Calculations with r2SCAN+rVV10 in the unnamed plane-wave code provide the substitution energy and gap between filled and empty levels of the 15 germanium-doped crystals compiled below.

| crystal | crystal structure | defect | substitution energy (eV) | gap between filled and empty levels (eV) |
|---|---|---|---|---|
| LaAsO4 | I4_1/a | Ge-doped, cell of 24 atoms | 1.4 | 0.000 |
| MgSe | zinc blende | Ge-doped, cell of 54 atoms | 3.5 | 1.806 |
| As2Te3 | C2/m | Ge-doped, cell of 30 atoms | 0.1 | 0.000 |
| BaLiP | P-62m | Ge-doped, cell of 27 atoms | 2.1 | 0.000 |
| Sr4SnO6 | R-3c | Ge-doped, cell of 44 atoms | 0.0 | 3.617 |
| WS2 | P6_3/mmc | Ge-doped, cell of 24 atoms | 4.0 | 0.000 |
| ZnTe | wurtzite | Ge-doped, cell of 36 atoms | 2.0 | 1.150 |
| Y2C3N6 | C2/m | Ge-doped, cell of 33 atoms | 6.0 | 1.000 |
| PbTiO3 | P4mm | Ge-doped, cell of 40 atoms | 0.9 | 1.832 |
| CdAg2SiS4 | Pmn2_1 | Ge-doped, cell of 32 atoms | 1.1 | 1.390 |
| ZrSiO4 | I4_1/amd | Ge-doped, cell of 36 atoms | 4.0 | 5.233 |
| ZrS2 | CdI2 type | Ge-doped, cell of 27 atoms | 4.5 | 0.000 |
| ZnS | P6_3mc | Ge-doped, cell of 32 atoms | 2.8 | 1.320 |
| Bi4Sb2Te8S | C2/m | Ge-doped, cell of 30 atoms | 0.9 | 0.000 |
| LaNbO4 | I4_1/a | Ge-doped, cell of 48 atoms | 6.4 | 0.000 |

Sorting the crystals by substitution energy does not produce any clear ordering in gap between filled and empty levels. Among the entries, the highest substitution energy belongs to Ge-doped LaNbO4, at 6.4 eV, and the lowest to Ge-doped Sr4SnO6, at 0.0 eV. The defects considered carry no charge, and the energies refer to exchange of atoms with the pure elements.